## Table of effective hole mass and band gap for crystals of three elements

Calculations with PBEsol, performed in VASP 6.6.1, provide the effective hole mass and band gap of the 9 crystals of three elements shown below.

```
crystal                hole mass (mₑ)  band gap (eV)
Al2InSb3 (I-4m2)                0.116          0.768
InBN2 (R3m)                     0.333          0.824
NbRhSi (half-Heusler)           0.389          0.429
BaSnO2 (P2_1/c)                 0.767          1.406
MgZn4O5 (P6_3mc)                0.828          1.000
ZrPCl (P-4m2)                   0.915          0.423
ScAlN2 (P-4m2)                  1.856          2.056
Ge3SnF8 (C2)                    1.918          3.573
Cs4Au6S5 (P31m)                 2.864          2.232
```

The largest band gap belongs to Ge3SnF8 (3.573 eV), the smallest to ZrPCl (0.423 eV). As a rule, though with some exceptions, the band gap is larger for crystals whose effective hole mass is larger. The tendency does not hold for ZrPCl and InBN2: ZrPCl has the larger effective hole mass of the two, 0.915 mₑ against 0.333 mₑ, but its band gap, 0.423 eV, is smaller than that of InBN2, 0.824 eV.